### Computed volume per atom and density of crystals of the WC type

We run VASP with PBEsol+D4 on 6 crystals of the WC type and report their calculated volume per atom and density in the table.

```json
[
  {"crystal": "WC", "volume per atom (Å³)": 10.2, "density (g/cm³)": 15.9},
  {"crystal": "TiAl", "volume per atom (Å³)": 16.0, "density (g/cm³)": 3.9},
  {"crystal": "ScNb", "volume per atom (Å³)": 19.6, "density (g/cm³)": 5.8},
  {"crystal": "NbTe", "volume per atom (Å³)": 20.6, "density (g/cm³)": 8.9},
  {"crystal": "AlSn", "volume per atom (Å³)": 23.8, "density (g/cm³)": 5.1},
  {"crystal": "PbS", "volume per atom (Å³)": 25.2, "density (g/cm³)": 7.9}
]
```

PbS shows the largest volume per atom in the table (25.2 Å³), while WC shows the smallest (10.2 Å³). We find no clear link between the volume per atom and the density in this set. Density follows from two quantities: the mean atomic mass in u and the volume per atom in Å³. Their ratio, times 1.6605, is the density in g/cm³.